## Distance to the site's neighbours and substitution energy across point defects in crystals that contain silicon

This page collects the calculated distance to the site's neighbours and substitution energy of 11 point defects in crystals that contain silicon, obtained with PBEsol in VASP.

| crystal | crystal structure | defect | mean distance to neighbours (Å) | substitution energy (eV) |
|---|---|---|---|---|
| Cr3Si | Pm-3n | Co-doped, cell of 32 atoms | 2.595 | 0.695 |
| MgSiN2 | R-3m | In-doped, cell of 28 atoms | 2.273 | 6.026 |
| ZnSiP2 | R3m | Se-doped, cell of 28 atoms | 2.403 | -0.330 |
| Si2Ge | P-3m1 | Bi-doped, +1% biaxial strain in the (0001) plane, cell of 24 atoms | 2.660 | 1.453 |
| Si2GeN4 | Pm | C-doped, cell of 28 atoms | 1.830 | 3.465 |
| Co4Si3Ge | R3 | Ru-doped, cell of 32 atoms | 2.589 | 0.296 |
| Cs2SiSe4 | C2/m | Ga-doped, cell of 28 atoms | 2.413 | 0.943 |
| CoNiSi4 | P4/mmm | Zn-doped, cell of 24 atoms | 2.446 | 3.672 |
| Si4Ge2SnC3 | R3m | B-doped, cell of 30 atoms | 1.640 | -0.856 |
| SiSnC | P3m1 | Al-doped, cell of 24 atoms | 2.076 | -1.297 |
| Si3Ge3N8 | R-3m | Al-doped, cell of 28 atoms | 1.990 | 1.062 |

No clear trend connects distance to the site's neighbours with substitution energy in this table. At 6.026 eV, the substitution energy of In-doped MgSiN2 is the highest in the table. At -1.297 eV, that of Al-doped SiSnC is the lowest. The 3 crystals that contain nitrogen have a mean substitution energy of 3.518 eV, the others one of 0.572 eV. The energies given are for neutral defects whose atoms are exchanged with the pure elements.